We look at the effective electron mass and minimum direct gap of 20 crystals that contain chlorine. The numbers are calculated, not measured. The method is PBE, and the program is CP2K. Structure relaxation was done separately, with PBEsol.

```
crystal	structure	electron mass (mₑ)	minimum direct gap (eV)
BaSnC2S2N2Cl2	Pm	0.9	2.8
CsInBrCl	P4mm	0.3	2.9
CaSnPbCl6	P312	0.6	3.0
K6BrCl5	Cmmm	0.4	4.6
Rb3Ge3I6Br2Cl	Cm	0.1	0.4
GaCl2	Pnna	1.0	3.5
Ag6ICl5	Cmmm	0.2	2.4
Na4TlBrCl4	R-3m	1.1	3.9
Cs3ZnCl5	I4/mcm	0.4	4.5
Rb6BrCl5	Cmmm	0.4	4.6
Li2AuCl3	P-3m1	0.5	1.9
Na3Ag2Cl5	Immm	0.4	2.1
NaCl	rock salt	0.4	5.2
Li4BrCl3	C2/m	0.4	5.6
Li6AsClO5	F-43m	0.6	3.8
NaLiCl2	P4/mmm	0.4	5.6
Rb4HCl3	P4/mmm	0.5	3.6
Li2HCl	R-3m	0.5	4.1
CsRbCa2Cl6	P4/mmm	0.4	5.5
RbInBrCl	P4mm	0.3	2.9
```

Compare the effective electron mass with the minimum direct gap. No clear pattern connects the two in this table.